Mean nearest-neighbour distance and density of crystals with the cubic perovskite structure

Here, 10 crystals with the cubic perovskite structure are listed with their mean nearest-neighbour distance and density. Each value was computed with r2SCAN in VASP 6.6.1.

```
crystal  mean nearest-neighbour distance (Å)  density (g/cm³)
GeSiO3                                 1.937            5.391
LiTaO3                                 2.131            6.428
AgSbO3                                 2.125            7.620
RbMnH3                                 2.194            3.578
AgMoO3                                 2.107            7.098
GaInO3                                 2.056            7.051
YScO3                                  2.163            4.738
GdGaO3                                 2.067            8.204
TaPbO3                                 2.192           10.914
MgMnO3                                 1.992            4.241
```

The mean nearest-neighbour distance ranges from 1.937 Å for GeSiO3 to 2.194 Å for RbMnH3. Knowing the mean nearest-neighbour distance of a crystal in this table does not help much to guess its density. RbMnH3 has a mean nearest-neighbour distance of 2.194 Å, and TaPbO3 has 2.192 Å. These are nearly the same. Their values of density, 3.578 g/cm³ and 10.914 g/cm³, are clearly different.